Calculated mean nearest-neighbour distance and effective hole mass for sheets that contain sulfur

This table contains calculated values of mean nearest-neighbour distance and effective hole mass for 9 sheets that contain sulfur. The calculations used PBE+D3(BJ) and were carried out in GPAW.

```
crystal            form  mean nearest-neighbour distance (Å)  hole mass (mₑ)
ZrSeS          2 layers                                2.614             0.2
ZrS2           2 layers                                2.557             0.3
Hf3SeS5        2 layers                                2.551             0.2
WSeS       single layer                                2.455             0.5
W2MoSe3S3  single layer                                2.446             0.5
W3SeS5         2 layers                                2.421             1.0
MoS2           5 layers                                2.400             0.7
AlInS3         2 layers                                2.398             0.5
As2S3      single layer                                2.287             1.1
```

In general, where the effective hole mass is larger, the mean nearest-neighbour distance is smaller. W3SeS5 and AlInS3 deviate from this tendency. W3SeS5 has the larger effective hole mass of the two (1.0 mₑ against 0.5 mₑ), yet its mean nearest-neighbour distance is larger than that of AlInS3 (2.421 Å against 2.398 Å).